For 7 crystals of space group P6_3/mmc, net spin moments per atom were computed using PBE in VASP, and the results are collected below. The mean atomic mass is not a calculated result. It follows directly from the formula.

```
crystal       mean atomic mass (u)  net moment per atom (μB)
SrNi3Ge2                     68.16                      0.00
RbNiBr3                      76.77                      0.40
Na2Co3Au                     69.96                      0.81
Zr2Cr3Ru                     73.25                      0.00
Zr9Cr4Si                     75.51                      0.00
Hf2Ti2Mn5Ni3                 75.29                      0.17
MnInO3                       43.55                      0.79
```

For RbNiBr3 the mean atomic mass is 76.77 u and for Zr9Cr4Si it is 75.51 u, nearly equal. The net spin moment per atom, however, is 0.40 μB for RbNiBr3 and 0.00 μB for Zr9Cr4Si. No clear relation between mean atomic mass and net spin moment per atom shows up in this table.